Each row of the table is one of 10 point defects in crystals that contain tellurium, and the columns give the density of states near the Fermi level, change in volume per atom and distance to the site's neighbours. All values come from calculations with PBE, run in GPAW.

```
crystal	crystal structure	defect	DOS within 0.4 eV of the Fermi level (states/eV per atom)	change in volume (%)	mean distance to neighbours (Å)
Cd3Te2Se	C222	Ga-doped, cell of 24 atoms	0.1	-0.2	2.81
TeS3	Im-3m	I-doped, cell of 32 atoms	0.6	1.8	2.96
CuTe2	Pa-3	Ag-doped, cell of 24 atoms	0.6	2.2	2.91
GaAuTe2	P3m1	11.1% Zn	0.3	-0.8	2.76
InPbTe2	R-3m	12.5% Cl	0.4	0.8	3.24
GaIn2Te3	P-3m1	Sn-doped, cell of 24 atoms	0.5	2.1	3.12
CuBiTeO	P4/nmm	F-doped, cell of 32 atoms	0.2	0.5	2.53
PdPtTe2	Pm	25% Al	0.3	1.1	2.73
GaInTe2	R-3m	Ge-doped, cell of 28 atoms	0.4	0.3	3.00
Ga3Te4	Fd-3m	8.33% Zn	0.3	-0.8	2.69
```

Looking at the density of states near the Fermi level and the change in volume per atom side by side, the two tend to rise together. Not every pair follows the trend. Ge-doped GaInTe2, whose density of states near the Fermi level is higher than that of PdPtTe2 with 25% Al (0.4 states/eV per atom versus 0.3 states/eV per atom), has a change in volume per atom of 0.3 %, which is smaller than the 1.1 % found for PdPtTe2 with 25% Al.